This table holds substitution energy and change in volume per atom for 15 titanium-doped crystals that contain nitrogen. The values come from PBEsol calculations in the unnamed code.

| crystal | crystal structure | defect | substitution energy (eV) | change in volume (%) |
|---|---|---|---|---|
| Sc2GaInN4 | P2_1/m | Ti-doped, cell of 32 atoms | -3.1 | -0.201 |
| MoN | WC type | Ti-doped, cell of 36 atoms | -3.3 | -0.392 |
| Nb2W2CN3 | Pm | Ti-doped, cell of 24 atoms | -2.6 | -0.394 |
| WMoN2 | Pmc2_1 | Ti-doped, cell of 32 atoms | -2.5 | -0.423 |
| NbMoN2 | P-6m2 | Ti-doped, cell of 36 atoms | -4.1 | -0.437 |
| WN | WC type | Ti-doped, cell of 36 atoms | -4.2 | -0.493 |
| TaNbN2 | Cmc2_1 | Ti-doped, cell of 32 atoms | -0.5 | -0.666 |
| ZrVN2 | P-3m1 | Ti-doped, −4.5% biaxial strain in the (0001) plane, cell of 36 atoms | -0.7 | -0.713 |
| Hf5N4 | R-3m | Ti-doped, cell of 36 atoms | 0.1 | -0.834 |
| ScInN2 | R-3m | Ti-doped, +1.6% biaxial strain in the (0001) plane, cell of 28 atoms | -2.8 | -0.857 |
| Hf3N4 | I-43d | Ti-doped, cell of 28 atoms | 0.9 | -1.174 |
| Sc3AlN4 | R-3m | Ti-doped, cell of 32 atoms | 0.1 | -1.381 |
| BaHfN2 | P4/nmm | Ti-doped, cell of 32 atoms | 0.2 | -1.418 |
| YSc4InN6 | Cm | Ti-doped, cell of 24 atoms | 0.7 | -1.615 |
| Y3Al2GaIn2N8 | Cm | Ti-doped, cell of 32 atoms | -0.1 | -3.136 |

The highest substitution energy belongs to Ti-doped Hf3N4, the lowest to Ti-doped WN. Where the substitution energy is higher, the change in volume per atom is mostly smaller. Compare Ti-doped Hf3N4 and Ti-doped Y3Al2GaIn2N8: the substitution energy is 0.9 eV against -0.1 eV, the change in volume per atom -1.174 % against -3.136 %, so Ti-doped Hf3N4 combines a higher substitution energy with a change in volume per atom that is larger. The substitution energy averages 0.4 eV over the 3 crystals that contain hafnium and -1.9 eV over all others. Only neutral defects are considered, and atoms are exchanged with the pure elements in computing their energies.